Crystals of 5 elements compared by minimum direct gap and effective electron mass

The table lists the minimum direct gap and effective electron mass of 8 crystals of 5 elements, calculated with r2SCAN in GPAW.

| crystal | minimum direct gap (eV) | electron mass (mₑ) |
|---|---|---|
| LuYTaNbO8 (P2) | 4.23 | 3.9 |
| RbZn2BH2O3 (R32) | 4.81 | 0.7 |
| NaSrHfNbO6 (F-43m) | 3.02 | 0.5 |
| BaCaMgTeO6 (F-43m) | 3.40 | 0.4 |
| MgZrCdGeO6 (R3) | 3.76 | 0.4 |
| SrCaHfPbO6 (F-43m) | 3.34 | 0.3 |
| SnP2H5CI3 (Amm2) | 1.61 | 0.3 |
| ZnAg2GeSe2S2 (Fmm2) | 0.41 | 0.1 |

In most pairs of crystals, the one with the larger effective electron mass also has the larger minimum direct gap. NaSrHfNbO6 breaks the pattern relative to BaCaMgTeO6. Its effective electron mass is larger (0.5 mₑ against 0.4 mₑ), and still its minimum direct gap is smaller (3.02 eV against 3.40 eV). ZnAg2GeSe2S2 shows the smallest minimum direct gap, 0.41 eV, and RbZn2BH2O3 the largest, 4.81 eV.